### Crystals of space group Fmmm: maximum zone-centre phonon frequency without LO shift, shear modulus, bulk modulus and density

Calculations with PET-OMAD-S in UPET give the maximum zone-centre phonon frequency without LO shift, shear modulus, bulk modulus and density of the 19 crystals of space group Fmmm listed in the table below.

\begin{tabular}{lrrrr}
\hline
crystal & max. phonon at Γ, no LO shift (cm⁻¹) & shear modulus (GPa) & bulk modulus (GPa) & density (g/cm³) \\
\hline
TiW6 & 243.5 & 96.30 & 257.2 & 17.4 \\
VW4 & 271.2 & 107.41 & 269.8 & 17.2 \\
VW2 & 267.7 & 96.48 & 254.5 & 15.6 \\
Ti2W5 & 243.5 & 76.14 & 225.8 & 15.3 \\
Ta2Mo & 194.3 & 44.58 & 198.0 & 15.1 \\
Ta2WMo2 & 223.6 & 72.45 & 228.7 & 15.1 \\
Nb2W3 & 205.3 & 77.87 & 223.9 & 14.9 \\
ReMo2 & 238.1 & 90.94 & 291.4 & 13.9 \\
TaMo2 & 230.3 & 78.06 & 233.0 & 12.9 \\
HfMoSi & 410.2 & 95.37 & 173.8 & 10.5 \\
TaNbSi & 381.1 & 74.08 & 171.6 & 10.5 \\
NbMo2 & 227.1 & 75.46 & 222.0 & 9.9 \\
VMo4 & 268.3 & 85.47 & 243.2 & 9.7 \\
ZrTaSi & 385.5 & 91.17 & 152.8 & 9.7 \\
TiMo4 & 247.8 & 72.43 & 218.3 & 9.3 \\
Nb2Mo & 198.5 & 44.16 & 178.6 & 9.3 \\
W2MoSi6 & 421.6 & 166.10 & 211.1 & 8.7 \\
Mg3W2 & 281.4 & 54.06 & 110.8 & 8.5 \\
ZrNb2 & 184.2 & 20.26 & 116.2 & 8.1 \\
\hline
\end{tabular}

- The highest density in the table belongs to TiW6 (17.4 g/cm³), the lowest to ZrNb2 (8.1 g/cm³).
- On the whole, the density is higher where the bulk modulus is higher. This is a tendency, not a strict law.
- One departure from the rule is found in VMo4, whose bulk modulus of 243.2 GPa is higher than the 198.0 GPa of Ta2Mo, while its density of 9.7 g/cm³ is lower than the 15.1 g/cm³ of Ta2Mo.
- The bulk modulus of Nb2W3 (223.9 GPa) is close to that of NbMo2 (222.0 GPa). Their density, however, differs clearly, 14.9 g/cm³ against 9.9 g/cm³.